Minimum direct gaps in crystals of three elements

I calculated the minimum direct gaps of 11 crystals of three elements with rSCAN, using GPAW 26.7.0, and the table lists the results. Before these calculations I relaxed the crystal structures with a different method, HSE06. Unlike the other columns, the mean atomic mass comes from the formula and not from any calculation.

| crystal | mean atomic mass (u) | minimum direct gap (eV) |
|---|---|---|
| InPF6 (R-3) | 32.47 | 5.36 |
| NaNbO3 (P4mm) | 32.78 | 3.08 |
| KNbO3 (P4mm) | 36.00 | 2.94 |
| GaAsO3 (R3m) | 38.53 | 3.85 |
| CsNbO3 (P4mm) | 54.76 | 2.90 |
| SrSiAs2 (I-42d) | 66.39 | 1.39 |
| ZnSnP2 (I-42d) | 61.51 | 1.24 |
| InSbF6 (R-3) | 43.82 | 4.28 |
| GaCuS2 (I-42d) | 49.35 | 1.25 |
| CaSiAs2 (I-42d) | 54.50 | 1.78 |
| YAsO3 (R3m) | 42.36 | 4.82 |

A larger minimum direct gap mostly goes with a lower mean atomic mass in this table. InSbF6 has a larger minimum direct gap than KNbO3 (4.28 eV against 2.94 eV), yet its mean atomic mass is higher: 43.82 u against 36.00 u.